**Formation energy and minimum direct gap for a set of crystals of space group Pmm2**

The table below lists the formation energy and minimum direct gap of 21 crystals of space group Pmm2, calculated with PBE in CP2K. The mean atomic mass is not a product of the calculations. It is fixed by the chemical formula.

| crystal | formation energy (eV/atom) | minimum direct gap (eV) | mean atomic mass (u) |
|---|---|---|---|
| CaGeCS | -0.0814 | 0.6 | 39.19 |
| AlIn3SbP3 | -0.2717 | 0.3 | 73.27 |
| Pb2SeS | -0.5520 | 0.5 | 131.36 |
| Zn3HgSe2S2 | -0.6157 | 0.6 | 77.35 |
| MgCd2SnSe4 | -0.6227 | 1.5 | 85.46 |
| BaTiTe2H2 | -0.6452 | 0.3 | 73.74 |
| BaTiH2Se2 | -0.8491 | 0.7 | 57.53 |
| ZrHf3Se8 | -1.0673 | 0.3 | 104.87 |
| YSc3In2N6 | -1.1377 | 1.1 | 44.79 |
| W3SeO12 | -1.6751 | 0.9 | 51.40 |
| Si3GeO8 | -2.2620 | 3.4 | 23.74 |
| HfTiSn2O6 | -2.3899 | 1.6 | 55.98 |
| HfSi3O8 | -2.6496 | 3.3 | 32.56 |
| CaZr2PbO6 | -2.8311 | 3.3 | 52.57 |
| SrZr2PbO6 | -2.8676 | 3.4 | 57.33 |
| BaZr2PbO6 | -2.8842 | 3.6 | 62.30 |
| ZrHf2SiO8 | -3.0032 | 1.6 | 50.36 |
| Hf3SiO8 | -3.1300 | 2.8 | 57.63 |
| Ba2SrZr3O9 | -3.2843 | 3.4 | 52.00 |
| ZrHf2TiO8 | -3.3351 | 2.3 | 52.01 |
| Zr3HfO8 | -3.4452 | 4.2 | 48.35 |

On the whole, the formation energy is lower where the minimum direct gap is larger, though the tendency is not strict. The tendency does not hold for Si3GeO8 and ZrHf2SiO8. Although the minimum direct gap of Si3GeO8 is larger (3.4 eV, compared with 1.6 eV), its formation energy of -2.2620 eV/atom is higher than the -3.0032 eV/atom of ZrHf2SiO8. Another exception concerns SrZr2PbO6 and ZrHf2TiO8. Of the two, SrZr2PbO6 has the larger minimum direct gap, 3.4 eV as opposed to 2.3 eV. Its formation energy, however, is higher than that of ZrHf2TiO8, at -2.8676 eV/atom against -3.3351 eV/atom. Not all of the crystals considered need be obtainable in practice. Calculations of this kind do not decide the matter, and some exist only on paper.